We calculated the maximum zone-centre phonon frequency without LO shift, minimum optical phonon frequency and mean nearest-neighbour distance of 6 crystals of space group P3m1 with rSCAN, using VASP, and the results are given below. The mean atomic mass came from the formula, not from the calculations.

| crystal | max. phonon at Γ, no LO shift (cm⁻¹) | mean atomic mass (u) | min. optical phonon at Γ (cm⁻¹) | mean nearest-neighbour distance (Å) |
|---|---|---|---|---|
| HfSiC2 | 800.2 | 58 | 173.2 | 1.94 |
| Si3Ge | 496.3 | 39 | 94.4 | 2.37 |
| GaInP2 | 360.9 | 62 | 94.7 | 2.41 |
| Si3Sn | 466.6 | 51 | 75.7 | 2.42 |
| SiGe3 | 400.6 | 61 | 67.3 | 2.42 |
| Ge3Pb | 253.5 | 106 | 34.8 | 2.54 |

The mean nearest-neighbour distance ranged from 1.94 Å for HfSiC2 to 2.54 Å for Ge3Pb. As a tendency, crystals with a higher minimum optical phonon frequency showed a smaller mean nearest-neighbour distance. One exception was GaInP2: its minimum optical phonon frequency was higher than that of Si3Ge (94.7 cm⁻¹ against 94.4 cm⁻¹), yet its mean nearest-neighbour distance was larger (2.41 Å against 2.37 Å).